For 11 crystals that contain lutetium I calculated the net spin moments per atom with r2SCAN, using VASP. The results are in the table below. The mean atomic mass is not a calculated result. It follows from the formula.

<table>
<tr><th>crystal</th><th>structure</th><th>mean atomic mass (u)</th><th>net moment per atom (μB)</th></tr>
<tr><td>GdLuO3</td><td>P3m1</td><td>76</td><td>1.40</td></tr>
<tr><td>LuMn2Si2</td><td>I4/mmm</td><td>68</td><td>0.89</td></tr>
<tr><td>LuInCo2</td><td>Pmma</td><td>102</td><td>0.79</td></tr>
<tr><td>LuFe2BiO6</td><td>P4/mmm</td><td>59</td><td>0.77</td></tr>
<tr><td>PrLuSn6</td><td>P4/mmm</td><td>129</td><td>0.32</td></tr>
<tr><td>Sr2LuFeO6</td><td>Fm-3m</td><td>50</td><td>0.30</td></tr>
<tr><td>Ca2LuRuO6</td><td>C2/m</td><td>45</td><td>0.30</td></tr>
<tr><td>Lu2WMoO8</td><td>Immm</td><td>63</td><td>0.17</td></tr>
<tr><td>LuMoO4</td><td>Cmmm</td><td>56</td><td>0.17</td></tr>
<tr><td>LuTiSi2O7</td><td>C2/c</td><td>36</td><td>0.09</td></tr>
<tr><td>Lu2TiNbO7</td><td>Cm</td><td>55</td><td>0.09</td></tr>
</table>

As a rule, the higher the mean atomic mass, the larger the net spin moment per atom, although the trend is not strict. PrLuSn6 does not fit the trend. Compared with LuMn2Si2, its mean atomic mass is higher (129 u against 68 u), while its net spin moment per atom is smaller (0.32 μB against 0.89 μB).